Results for crystals that contain chlorine, minimum optical phonon frequency, elastic constant C11 and shear modulus

Below are 7 crystals that contain chlorine with their minimum optical phonon frequency, elastic constant C11 and shear modulus. The values were calculated with SevenNet-l3i5, using SevenNet 0.13.0.

```
crystal     structure  min. optical phonon at Γ (cm⁻¹)  C11 (GPa)  shear modulus (GPa)
CsRbTiCl6       F-43m                            31.82         13                  4.1
LiCuCl2        P4/mmm                           -30.65         63                 13.7
Na2HCl           R-3m                           123.96         45                 12.1
Sr2SbCl        P4/mmm                            17.21         68                 10.8
K5Br4Cl        I4/mmm                            25.64         23                  7.2
Rb2ZnPtCl6      P-3m1                            24.58         26                  4.6
Pt2NCl           P4_2                            22.57         85                 12.7
```

On the whole, the shear modulus is higher where the elastic constant C11 is higher. Not every pair follows the tendency. Sr2SbCl has a higher elastic constant C11 than LiCuCl2 (68 GPa against 63 GPa), yet its shear modulus of 10.8 GPa is lower than the 13.7 GPa of LiCuCl2. The elastic constant C11 is highest for Pt2NCl (85 GPa) and lowest for CsRbTiCl6 (13 GPa). In the phonon table, negative frequencies stand for imaginary ones. Where one appears, the structure is not stable in this form.